For 10 crystals with the Heusler structure, the densities of states near the Fermi level listed here come from calculations with PBEsol+SOC, carried out in VASP 6.6.1. Before these calculations, the crystal structures had been relaxed with a different method, r2SCAN. The mean atomic mass shown alongside follows from the formula alone and is not a calculated result.

<table>
<tr><th>crystal</th><th>mean atomic mass (u)</th><th>DOS within 0.2 eV of the Fermi level (states/eV per atom)</th></tr>
<tr><td>Al2PtIr</td><td>110.3</td><td>0.62</td></tr>
<tr><td>Co2ReGe</td><td>94.2</td><td>1.66</td></tr>
<tr><td>Al2RhIr</td><td>87.3</td><td>0.34</td></tr>
<tr><td>TaAlCo2</td><td>81.4</td><td>0.46</td></tr>
<tr><td>Al2CuIr</td><td>77.4</td><td>0.37</td></tr>
<tr><td>Al2CoIr</td><td>76.3</td><td>0.45</td></tr>
<tr><td>Al2NiAg</td><td>55.1</td><td>0.23</td></tr>
<tr><td>Al2NiRh</td><td>53.9</td><td>0.60</td></tr>
<tr><td>AlFeCo2</td><td>50.2</td><td>0.30</td></tr>
<tr><td>Al2CoNi</td><td>42.9</td><td>0.70</td></tr>
</table>

The density of states near the Fermi level and the mean atomic mass show no clear connection in this table. The highest density of states near the Fermi level in the table belongs to Co2ReGe, at 1.66 states/eV per atom, while Al2NiAg sits at the other end with 0.23 states/eV per atom.